### Calculated refractive index and band gap of crystals of three elements

For 9 crystals of three elements, the refractive index and band gap were calculated with GAM in VASP, and the results are collected in the following table.

| crystal | structure | long-wavelength refractive index | band gap (eV) |
|---|---|---|---|
| AlAgO2 | P6_3/mmc | 2.300 | 1.502 |
| SrCa2Te3 | P-3m1 | 2.471 | 1.765 |
| AlCuS2 | P6_3/mmc | 2.475 | 1.857 |
| Mg6Se5S | C2/m | 2.495 | 1.909 |
| AgPN2 | I-42d | 2.353 | 2.148 |
| CuPN2 | I-42d | 2.420 | 2.224 |
| SrCa2Se3 | P-3m1 | 2.285 | 2.263 |
| SrCa2S3 | P-3m1 | 2.112 | 2.705 |
| NaPN2 | I-42d | 1.978 | 4.876 |

In general, a larger band gap is accompanied by a lower refractive index, although the relation is not strict. Comparison of Mg6Se5S with AlAgO2 shows a departure from this pattern. The band gap of Mg6Se5S is larger (1.909 eV compared with 1.502 eV), whereas its refractive index is higher (2.495 compared with 2.300).

In the series SrCa2S3 2.112, SrCa2Se3 2.285, SrCa2Te3 2.471, in which a single element is replaced by the next one down its group, the refractive index rises at each step. The refractive index ranges from 1.978 for NaPN2 to 2.495 for Mg6Se5S.